## Computed outward shift of the neighbours, maximum shift of a host atom, density of states near the Fermi level and defect formation energy for point defects in crystals that contain nitrogen

Each row holds one of 13 point defects in crystals that contain nitrogen, together with its outward shift of the neighbours, maximum shift of a host atom, density of states near the Fermi level and defect formation energy. The values come from r2SCAN calculations run in VASP 6.6.1.

| crystal | crystal structure | defect | mean outward shift of neighbours (Å) | max. shift of a host atom (Å) | DOS within 0.4 eV of the Fermi level (states/eV per atom) | defect formation energy (eV) |
|---|---|---|---|---|---|---|
| AlIn2As2N | Imm2 | N vacancy, cell of 29 atoms | 0.2 | 0.89 | 0.13 | 0.67 |
| Ga2AsN | R3m | Ga-on-As antisite, cell of 28 atoms | 0.0 | 0.14 | 0.16 | 1.30 |
| Hf2CN | P-3m1 | C vacancy, cell of 35 atoms | 0.1 | 0.14 | 0.26 | 1.29 |
| Ti2NbCN2 | Amm2 | Ti vacancy (site 1 of 4), cell of 23 atoms | 0.1 | 0.13 | 0.32 | 4.15 |
| TaMoCN | P-6m2 | Mo-on-Ta antisite (next to 6 N), cell of 32 atoms | 0.0 | 0.12 | 0.38 | 0.77 |
| HfTi2CN2 | P3m1 | Hf vacancy, cell of 23 atoms | 0.1 | 0.11 | 0.25 | 4.92 |
| HfTi3C2N2 | Pmmm | Hf vacancy, cell of 31 atoms | 0.0 | 0.09 | 0.25 | 6.76 |
| ZrHf4NbN6 | P3m1 | Nb-on-Hf antisite (site 3 of 4), cell of 36 atoms | 0.1 | 0.09 | 0.28 | 1.47 |
| Zr4N3 | R3m | N vacancy (site 1 of 3), cell of 27 atoms | 0.0 | 0.08 | 0.48 | 0.13 |
| Zr2Hf2C3N | R3m | C-on-N antisite, cell of 32 atoms | 0.0 | 0.02 | 0.14 | 1.94 |
| Ta3WN4 | P-6m2 | Ta-on-W antisite, cell of 32 atoms | 0.0 | 0.02 | 0.21 | -2.84 |
| TaNb3N4 | P-6m2 | Ta-on-Nb antisite (site 2 of 2), cell of 32 atoms | 0.0 | 0.01 | 0.17 | 0.18 |
| HfTiN2 | P4/mmm | N vacancy (next to 4 Hf and 2 Ti), cell of 31 atoms | 0.0 | 0.01 | 0.41 | 3.86 |

In this table, maximum shift of a host atom and density of states near the Fermi level show no clear relation. Each defect is neutral, with its energy given for atoms exchanged with the pure elements.